### Crystals that contain oxygen: minimum direct gap, mean nearest-neighbour distance and density

For 8 crystals that contain oxygen, the minimum direct gap, mean nearest-neighbour distance and density were calculated with optB88-vdW in CP2K 2026.2 and collected in the table below. The mean atomic mass in the table was not a result of the calculations but followed from the formula.

| crystal | structure | minimum direct gap (eV) | mean nearest-neighbour distance (Å) | mean atomic mass (u) | density (g/cm³) |
|---|---|---|---|---|---|
| SiO2 | I-42d | 6.558 | 1.6280 | 20.03 | 2.321 |
| CaZrO3 | cubic perovskite | 3.678 | 2.2400 | 35.86 | 4.204 |
| MgGaInO4 | R3m | 1.966 | 2.0143 | 38.98 | 5.329 |
| NaInO2 | R-3m | 1.933 | 2.2974 | 42.45 | 5.455 |
| GeSnO4 | I4_1/a | 0.831 | 1.8569 | 42.56 | 6.407 |
| GeSn3O8 | P2/m | 0.416 | 2.0218 | 46.40 | 6.418 |
| Hf3SnO8 | Immm | 2.526 | 2.0832 | 65.18 | 8.616 |
| Bi4BrCl3O4 | Amm2 | 2.437 | 2.6237 | 90.51 | 7.431 |

Of all entries, Hf3SnO8 had the highest density, at 8.616 g/cm³, and SiO2 the lowest, at 2.321 g/cm³. Where the density was higher, the mean atomic mass was mostly higher too.

Hf3SnO8 and Bi4BrCl3O4 did not fit this. The density of Hf3SnO8 was higher (8.616 g/cm³ against 7.431 g/cm³), but its mean atomic mass, 65.18 u, was lower than the 90.51 u of Bi4BrCl3O4. Since density is the mean atomic mass divided by the volume per atom, Bi4BrCl3O4 can be less dense than Hf3SnO8 despite its heavier atoms. Its atoms take up more room: 20.2 Å³ against 12.6 Å³. Of the crystals in the table, 3 contain tin. Their mean density was 7.147 g/cm³, against 4.948 g/cm³ for the others.